**Results for crystals that contain indium: mean nearest-neighbour distance and formation energy**

This table contains mean nearest-neighbour distance and formation energy of 9 crystals that contain indium. The values come from PBE calculations run in SIESTA. The mean atomic mass is not a calculated result. It follows from the chemical formula.

| crystal | structure | mean nearest-neighbour distance (Å) | mean atomic mass (u) | formation energy (eV/atom) |
|---|---|---|---|---|
| Zn2AlGa2InO8 | C2/m | 1.996 | 39 | -1.91 |
| Mg3GaInO6 | R3m | 2.004 | 32 | -2.24 |
| CsHf2InO6 | P4/mmm | 2.219 | 70 | -2.56 |
| AlGaIn2Se4S2 | P1 | 2.530 | 71 | -0.60 |
| In3As2P | C2 | 2.634 | 88 | -0.24 |
| InAuSn | P3m1 | 2.874 | 144 | -0.07 |
| InCdAg2 | Pmm2 | 2.988 | 111 | -0.04 |
| YIn3Te4 | I422 | 3.150 | 118 | -0.46 |
| In2Sn | antifluorite | 3.161 | 116 | 0.05 |

Of all entries, In2Sn shows the largest mean nearest-neighbour distance (3.161 Å) and Zn2AlGa2InO8 the smallest (1.996 Å). A larger mean nearest-neighbour distance mostly goes with a higher mean atomic mass in this table. Compared with InAuSn, In2Sn has a larger mean nearest-neighbour distance (3.161 Å against 2.874 Å) but a lower mean atomic mass (116 u against 144 u), contrary to the tendency. Whether each of these crystals can actually be made is not established by calculations of this kind, and some are known only on paper.